Results for crystals that contain calcium, elastic constant C12, elastic constant C11 and band gap

The table lists 14 crystals that contain calcium. For each, the elastic constant C12, elastic constant C11 and band gap come from PBEsol calculations run in the unnamed code.

| crystal | C12 (GPa) | C11 (GPa) | band gap (eV) |
|---|---|---|---|
| SrCaHf2O6 (Fm-3m) | 72.74 | 371.52 | 3.7 |
| Sr4CaO5 (I4/m) | 55.19 | 185.68 | 3.3 |
| CaIn2O4 (spinel) | 116.63 | 160.26 | 2.1 |
| Ca2AlAgTe4 (I-42m) | 32.73 | 36.56 | 1.6 |
| Ca2GaAgSe4 (I-42m) | 42.12 | 46.52 | 1.3 |
| Ba2Ca3As2O2 (I4/mmm) | 43.80 | 103.55 | 1.1 |
| CaWS4 (I4_1/a) | 33.83 | 70.19 | 0.8 |
| Sr2CaGa3Sn3H3 (R3) | 31.93 | 117.44 | 0.4 |
| CaInAsSe (R3m) | 31.92 | 62.01 | 0.4 |
| CaHfN2 (I4_1/amd) | 89.96 | 386.27 | 0.0 |
| CaPd (CsCl type) | 54.82 | 79.10 | 0.0 |
| CaLi2 (P6_3/mmc) | 11.59 | 28.29 | 0.0 |
| CaRh2O6 (P-31m) | 128.28 | 223.39 | 0.0 |
| CaCoNiSi2 (I-4m2) | 58.87 | 197.14 | 0.0 |

Sorting by elastic constant C12 does not sort the band gap in any recognizable way. For the 3 crystals that contain strontium, the band gap averages 2.5 eV. The remaining crystals average 0.7 eV. Calculations of this kind do not show whether all of these crystals can be made, and some of them exist only on paper.